Using PET-MAD-S 1.6 as implemented in UPET, we computed the mean nearest-neighbour distance and Debye temperature of 8 crystals of four elements, and the table shows them side by side.

| crystal | structure | mean nearest-neighbour distance (Å) | elastic Debye temperature (K) |
|---|---|---|---|
| ZrNbRuC | P-6m2 | 2.37 | 401.16 |
| Al3GaSb2As2 | P3m1 | 2.52 | 306.68 |
| YScGaN3 | P3m1 | 2.25 | 556.96 |
| TiW2CN2 | P-6m2 | 2.16 | 604.07 |
| Na5LiBr2Cl4 | C2 | 2.74 | 279.40 |
| CaMg2AsN | C2/m | 2.25 | 459.89 |
| Pd4Bi4Te3Se | R3 | 2.75 | 194.92 |
| ZrHf5C3N3 | Cm | 2.28 | 524.89 |

Pd4Bi4Te3Se has the lowest Debye temperature in the set, 194.92 K, while that of TiW2CN2 is the highest, at 604.07 K. Crystals with a higher Debye temperature tend to have a smaller mean nearest-neighbour distance.

One pair that goes against it is ZrHf5C3N3 and CaMg2AsN. Although ZrHf5C3N3 has the higher Debye temperature, 524.89 K compared with 459.89 K, its mean nearest-neighbour distance of 2.28 Å is larger than the 2.25 Å of CaMg2AsN. Averaged over the 4 crystals that contain nitrogen, the Debye temperature comes to 536.45 K. For the others it is 295.54 K.